These 7 films with (100) faces are listed with their electron affinity, minimum direct gap and ionisation energy, which we calculated with revPBE+D3(BJ) in CP2K. We used structures already relaxed with PBEsol and did not relax them again.

| crystal | crystal structure | film | electron affinity (eV) | minimum direct gap (eV) | ionisation energy (eV) |
|---|---|---|---|---|---|
| SiGeO4(100) | Pmn2_1 | 4.2 Å | 6.9 | 0.239 | 7.14 |
| Al2O3(100) | C2/m | 22.9 Å | 2.4 | 4.710 | 6.81 |
| Ga2InN3(100) | Cmc2_1 | 5.0 Å | 4.6 | 1.262 | 5.84 |
| AlIn2Cu3O6(100) | C2/m | 14.1 Å | 5.4 | 0.241 | 5.61 |
| ZnGeN2(100) | Pna2_1 | 8.2 Å | 4.2 | 1.221 | 5.41 |
| SiSn(100) | Imm2 | 6.3 Å, H-capped | 3.1 | 1.462 | 4.52 |
| K2HgO2(100) | I4/mmm | 7.8 Å | 1.4 | 1.240 | 2.62 |

Looking at minimum direct gap, the range runs from 0.239 eV for SiGeO4(100) up to 4.710 eV for Al2O3(100). On the whole, the crystals with a larger minimum direct gap are the ones with a smaller electron affinity. Take SiSn(100) and K2HgO2(100): the minimum direct gap is larger for SiSn(100) (1.462 eV against 1.240 eV), but the electron affinity is larger (3.1 eV against 1.4 eV). Same minimum direct gap roughly, 1.262 eV for Ga2InN3(100) and 1.240 eV for K2HgO2(100), but a clear gap in electron affinity, 4.6 eV against 1.4 eV.